Calculated minimum direct gap and effective electron mass of crystals of space group C2/c

Using VASP with PBEsol, the minimum direct gap and effective electron mass were calculated for 17 crystals of space group C2/c, and the results are collected below.

```
crystal,minimum direct gap (eV),electron mass (mₑ)
CaPb2O5,0.462,0.21
Cu2PbO2,0.728,0.39
AlInS2,0.798,0.19
Pb2TeS5,0.819,0.30
Cd2As3I,1.081,0.24
NaSbO2,1.256,0.40
Cu2GeO2,1.335,0.47
K2Sb4S7,1.349,0.63
GaAuO3,1.606,0.90
RbSbO2,2.122,1.05
Ca2TeO5,2.708,0.46
Nb2O5,2.724,1.19
NaCaBO3,3.087,0.52
SrZnSi2O6,4.085,0.39
SiGeO4,4.115,0.51
CaMgSi2O6,5.041,0.43
Li2CO3,5.134,1.92
```

In terms of effective electron mass, Li2CO3 (1.92 mₑ) and AlInS2 (0.19 mₑ) mark the two ends of the range. A larger effective electron mass is, for the most part, accompanied by a larger minimum direct gap. The tendency does not hold for K2Sb4S7 and SrZnSi2O6. Although K2Sb4S7 has a larger effective electron mass (0.63 mₑ, against 0.39 mₑ for SrZnSi2O6), its minimum direct gap of 1.349 eV is smaller than the 4.085 eV of SrZnSi2O6.